Formation energy, minimum optical phonon frequency and elastic constant C44 of crystals that contain cadmium

Formation energy, minimum optical phonon frequency and elastic constant C44 were calculated for 14 crystals that contain cadmium with PET-MAD-S 1.6+D3(BJ) in UPET 0.3.1 and are collected below.

| crystal | structure | formation energy (eV/atom) | min. optical phonon at Γ (cm⁻¹) | C44 (GPa) |
|---|---|---|---|---|
| MgCdHgS3 | P3m1 | -0.9413 | 19.2 | 13 |
| CdPtBr6 | R-3m | -0.7610 | -33.2 | 1 |
| Be3CdSeS3 | P3m1 | -1.0105 | 49.7 | 33 |
| CdHgI4 | P-4m2 | -0.7608 | 14.8 | 7 |
| Ga2CdS4 | spinel | -0.8165 | 75.7 | 52 |
| Zn2Cd3Te3S2 | R3m | -0.6246 | 15.3 | 7 |
| ZnCdAsBr | R3m | -0.4190 | 34.8 | 5 |
| ZnCd2Cl6 | P-3m1 | -1.3997 | 20.3 | 7 |
| Zn2CdHgSe4 | R3m | -0.6464 | 21.9 | 17 |
| Zn3CdSeS3 | P3m1 | -0.9408 | 36.8 | 21 |
| NaCdF3 | cubic perovskite | -2.5052 | -135.1 | 10 |
| Cd4HgTe3Se2 | R3m | -0.5270 | 17.5 | 12 |
| ZnCdAsI | P3m1 | -0.4396 | 30.6 | 8 |
| BeCdSeS | R3m | -0.8701 | 67.4 | 26 |

In most rows a higher elastic constant C44 goes with a higher minimum optical phonon frequency. NaCdF3 and ZnCdAsBr go against the trend. Elastic constant C44: 10 GPa and 5 GPa. Minimum optical phonon frequency: -135.1 cm⁻¹ and 34.8 cm⁻¹, so the minimum optical phonon frequency of NaCdF3 is lower. Averaged over the 6 crystals that contain sulfur, the minimum optical phonon frequency is 44.0 cm⁻¹. Over the rest it is -3.5 cm⁻¹.

Where the phonon table shows a negative frequency, the frequency is imaginary, and the structure is not stable in the form listed.